Table of mean nearest-neighbour distance and basal-plane product of resistivity and mean free path for crystals of space group P3m1

This table gives mean nearest-neighbour distance and basal-plane product of resistivity and mean free path for 6 crystals of space group P3m1. They were computed in VASP 6.6.1 at the PBEsol level.

```
crystal   mean nearest-neighbour distance (Å)  basal-plane product of resistivity and mean free path (×10⁻¹⁶ Ω m²)
TaVMoP3                                2.4186                                                                 15.3
Zr2HfC2N                               2.2838                                                                 13.3
RhIr2Mo                                2.6841                                                                  5.9
HfMoSi                                 2.5291                                                                 11.0
CuAuBiSb                               2.6934                                                                  9.2
TiTaN                                  2.1084                                                                 25.1
```

A larger mean nearest-neighbour distance is, as a rule, accompanied by a smaller basal-plane product of resistivity and mean free path. Compare TaVMoP3 and Zr2HfC2N: the mean nearest-neighbour distance is 2.4186 Å for TaVMoP3 and 2.2838 Å for Zr2HfC2N, while the basal-plane product of resistivity and mean free path is 15.3 ×10⁻¹⁶ Ω m² and 13.3 ×10⁻¹⁶ Ω m². So the crystal with the larger mean nearest-neighbour distance here has the larger basal-plane product of resistivity and mean free path.